**Minimum direct gap and electron affinity of films that contain germanium**

Using PBE in SIESTA, we computed the minimum direct gap and electron affinity of 9 films that contain germanium. The table summarizes what came out. Structural relaxation was done separately, with LDA, ahead of the calculations reported here.

| crystal | crystal structure | film | minimum direct gap (eV) | electron affinity (eV) |
|---|---|---|---|---|
| Si2GeSnC2(11-20) | P3m1 | 3.5 Å | 0.95 | 4.00 |
| Si2Ge5C(11-20) | P3m1 | 7.5 Å | 0.31 | 4.31 |
| Ge2SnTe2Se(11-20) | P3m1 | 6.2 Å | 0.51 | 4.07 |
| Ge3C(11-20) | R3m | 3.6 Å | 0.75 | 4.00 |
| Ti2Ni2SiGe(100) | Pmn2_1 | 3.6 Å | 0.18 | 4.06 |
| SiGeSnN4(010) | P2_1/m | 7.8 Å | 0.19 | 5.25 |
| Si3Ge(11-20) | P3m1 | 9.6 Å, H-capped | 1.78 | 3.29 |
| GeSn(11-20) | R-3m | 6.4 Å, H-capped | 1.25 | 3.51 |
| Ga2GeTe(11-20) | R3m | 4.2 Å | 1.26 | 3.67 |

The largest minimum direct gap in the table belongs to Si3Ge(11-20), and the smallest minimum direct gap belongs to Ti2Ni2SiGe(100). In most rows, a larger minimum direct gap is paired with a smaller electron affinity. Treat this as a tendency, not a rule. A counterexample: Si2Ge5C(11-20) (minimum direct gap 0.31 eV, electron affinity 4.31 eV) and Ti2Ni2SiGe(100) (minimum direct gap 0.18 eV, electron affinity 4.06 eV). The minimum direct gap of Si2Ge5C(11-20) is larger, yet its electron affinity is larger.